## Crystals of space group R3m: calculated effective electron mass and minimum direct gap

For 12 crystals of space group R3m, effective electron mass and minimum direct gap were computed using r2SCAN in the unnamed plane-wave code, and the results are collected below. Before these calculations, all structures had been relaxed using PBE. Unlike the other columns, the mean atomic mass needs no calculation, only the formula.

| crystal | electron mass (mₑ) | minimum direct gap (eV) | mean atomic mass (u) |
|---|---|---|---|
| Y2Ni2BiSb | 0.744 | 1.128 | 104.32 |
| V2MnCoSb2 | 0.569 | 0.365 | 76.55 |
| Si6GeC7 | 0.412 | 3.503 | 23.23 |
| RbLuSO | 0.400 | 2.572 | 77.12 |
| Al5Sb2P3 | 0.364 | 0.815 | 47.14 |
| MgAlInO4 | 0.322 | 3.267 | 32.87 |
| AlInO3 | 0.278 | 2.874 | 37.96 |
| InGaZnO4 | 0.209 | 1.582 | 44.85 |
| Zn2In2CdO6 | 0.161 | 0.803 | 51.71 |
| AlInAsP | 0.107 | 1.534 | 61.92 |
| Cd5Te4Se | 0.090 | 0.785 | 115.14 |
| SnC | 0.080 | 0.906 | 65.36 |

At 3.503 eV, the minimum direct gap of Si6GeC7 is the largest in the set, while V2MnCoSb2 sits at the bottom with 0.365 eV. Sorting by mean atomic mass puts the crystals roughly, but not strictly, in order of falling minimum direct gap. RbLuSO and Al5Sb2P3 go against this: RbLuSO has the higher mean atomic mass (77.12 u against 47.14 u), yet its minimum direct gap is larger, 2.572 eV against 0.815 eV. Compare Y2Ni2BiSb with Zn2In2CdO6 as well. The mean atomic mass of Y2Ni2BiSb is higher (104.32 u vs 51.71 u), while the minimum direct gap of Y2Ni2BiSb is larger (1.128 eV vs 0.803 eV). The 3 crystals that contain antimony have a mean minimum direct gap of 0.769 eV. The others average 1.981 eV.